**Computed density, Poisson's ratio, Young's modulus and Debye temperature for crystals of four elements**

Calculations with PBEsol, carried out in VASP, provide the density, Poisson's ratio, Young's modulus and Debye temperature of the 7 crystals of four elements listed below.

```
crystal       structure  density (g/cm³)  Poisson's ratio  Young's modulus (GPa)  elastic Debye temperature (K)
Zn4TeSe2S         I-42m              5.3           0.3049                     75                          273.2
Ga4In2Sb3As3       P3m1              5.5           0.2707                     75                          254.2
Mg3CdTe2Se2        Pmmm              5.3           0.2517                     86                          295.1
GaInCu2O4          P2/m              6.3           0.3560                    128                          395.9
LiTa2AgO6           R32              8.3           0.3088                    190                          436.0
Al3In2BN6            P1              5.2           0.2674                    275                          685.7
AlGaB2N4           Amm2              4.4           0.2253                    439                         1041.9
```

The highest density in the table belongs to LiTa2AgO6 (8.3 g/cm³). The lowest belongs to AlGaB2N4 (4.4 g/cm³). In general, crystals with a higher Poisson's ratio also have a higher density, although the relation is not strict. This does not hold for Zn4TeSe2S and Ga4In2Sb3As3. The Poisson's ratio is 0.3049 for Zn4TeSe2S and 0.2707 for Ga4In2Sb3As3, whereas the density is 5.3 g/cm³ for Zn4TeSe2S and 5.5 g/cm³ for Ga4In2Sb3As3, so that the density of Zn4TeSe2S is lower.